Densities of states near the Fermi level in crystals of space group Pm

The densities of states near the Fermi level of 6 crystals of space group Pm follow. They were calculated with Quantum ESPRESSO, using PBEsol. A relaxation with r2SCAN preceded these calculations. The mean atomic mass is taken directly from the formula.

| crystal | DOS within 0.2 eV of the Fermi level (states/eV per atom) | mean atomic mass (u) |
|---|---|---|
| HfPt3Si4 | 0.49 | 109.5 |
| TaNbS5 | 0.58 | 62.0 |
| TaNbSe5 | 0.60 | 95.5 |
| ZrPt3Si2Ge2 | 0.49 | 109.7 |
| ZrPd3Si2Ge2 | 0.51 | 76.5 |
| NbW2Mo | 0.43 | 139.1 |

The highest density of states near the Fermi level belongs to TaNbSe5, at 0.60 states/eV per atom. The lowest density of states near the Fermi level belongs to NbW2Mo, at 0.43 states/eV per atom. The mean atomic mass and the density of states near the Fermi level tend to move in opposite directions. A higher mean atomic mass usually comes with a lower density of states near the Fermi level. An exception: TaNbSe5 has a higher mean atomic mass than TaNbS5 (95.5 u against 62.0 u). Its density of states near the Fermi level is higher all the same (0.60 states/eV per atom against 0.58 states/eV per atom).